## Longitudinal speed of sound and maximum zone-centre phonon frequency without LO shift across a set of crystals of space group P4/nbm

The table lists the longitudinal speed of sound and maximum zone-centre phonon frequency without LO shift of 6 crystals of space group P4/nbm, all calculated with MACE-MPA-0 in MACE 0.3.16.

| crystal | longitudinal speed of sound (km/s) | max. phonon at Γ, no LO shift (cm⁻¹) |
|---|---|---|
| LaAl6 | 5.545 | 363.8 |
| LaIn6 | 2.984 | 168.8 |
| ZrGeO4 | 7.309 | 732.8 |
| HfGeO4 | 6.321 | 756.8 |
| CsErSe4 | 3.269 | 227.6 |
| LaSi6 | 5.777 | 291.1 |

In general, a higher maximum zone-centre phonon frequency without LO shift goes with a higher longitudinal speed of sound in this table. With a maximum zone-centre phonon frequency without LO shift of 363.8 cm⁻¹, LaAl6 exceeds LaSi6 (291.1 cm⁻¹) in this respect, yet the longitudinal speed of sound of LaAl6, 5.545 km/s, is lower than that of LaSi6, 5.777 km/s. Of the entries, 3 contain lanthanum, and their mean maximum zone-centre phonon frequency without LO shift is 274.6 cm⁻¹, compared with 572.4 cm⁻¹ for the remaining crystals. At 756.8 cm⁻¹, the maximum zone-centre phonon frequency without LO shift of HfGeO4 is the highest in the set. That of LaIn6, 168.8 cm⁻¹, is the lowest.